For 7 crystals of four elements the table gives formation energy, mean nearest-neighbour distance and Fermi velocity, each value calculated at the r2SCAN-L level with VASP.

```
crystal,structure,formation energy (eV/atom),mean nearest-neighbour distance (Å),mean Fermi velocity (×10⁵ m/s)
TiTaCN,Pmm2,-0.7907,2.21,2.6
MnCoRhGe,F-43m,-0.3424,2.56,6.2
NiCuPdSn,Pmmm,-0.1775,2.68,5.8
MnCoAuGe,F-43m,0.1375,2.69,3.6
TaNbCN,Pmm2,-0.8006,2.24,3.6
MnCoPtGe,F-43m,-0.2412,2.63,5.3
MnCoIrGe,F-43m,-0.2812,2.58,6.0
```

There is a tendency here: where the mean nearest-neighbour distance is larger, the formation energy is usually higher too. An exception is TaNbCN: its mean nearest-neighbour distance is larger than that of TiTaCN (2.24 Å against 2.21 Å), yet its formation energy is lower (-0.8006 eV/atom against -0.7907 eV/atom). Of all the crystals here, the mean nearest-neighbour distance is largest for MnCoAuGe (2.69 Å) and smallest for TiTaCN (2.21 Å).